Listed are 16 crystals of the CsCl type and their volume per atom and density. The calculations used PBE and were carried out in VASP. The mean atomic mass is given for reference. It is derived from the formula, not computed.

| crystal | volume per atom (Å³) | density (g/cm³) | mean atomic mass (u) |
|---|---|---|---|
| ZrS | 16.8 | 6.11 | 61.6 |
| ZnP | 15.7 | 5.10 | 48.2 |
| BaCr | 36.3 | 4.33 | 94.7 |
| CdSe | 22.6 | 7.03 | 95.7 |
| AlC | 9.8 | 3.30 | 19.5 |
| AlP | 15.2 | 3.17 | 29.0 |
| ZnAg | 16.1 | 8.91 | 86.6 |
| KI | 41.0 | 3.36 | 83.0 |
| GaP | 16.5 | 5.06 | 50.3 |
| WBi | 20.4 | 16.01 | 196.4 |
| CsIn | 49.3 | 4.17 | 123.9 |
| PbSe | 27.0 | 8.80 | 143.1 |
| BP | 10.2 | 3.40 | 20.9 |
| LiAg | 16.2 | 5.87 | 57.4 |
| KMn | 35.8 | 2.18 | 47.0 |
| ZnSn | 22.2 | 6.89 | 92.0 |

At one end of the volume per atom column stands CsIn with 49.3 Å³. At the other end stands AlC with 9.8 Å³. There is a broad trend in the table. A higher mean atomic mass tends to go with a larger volume per atom, though not in every case.

Not every crystal fits. ZnAg has the higher mean atomic mass (86.6 u, against 47.0 u for KMn) but the smaller volume per atom (16.1 Å³, against 35.8 Å³). Consider BP 10.2 Å³, AlP 15.2 Å³, GaP 16.5 Å³. Each step down the group brings a rise in the volume per atom. Of the crystals listed, 4 contain phosphorus. Their mean volume per atom is 14.4 Å³, while the remaining crystals average 26.1 Å³.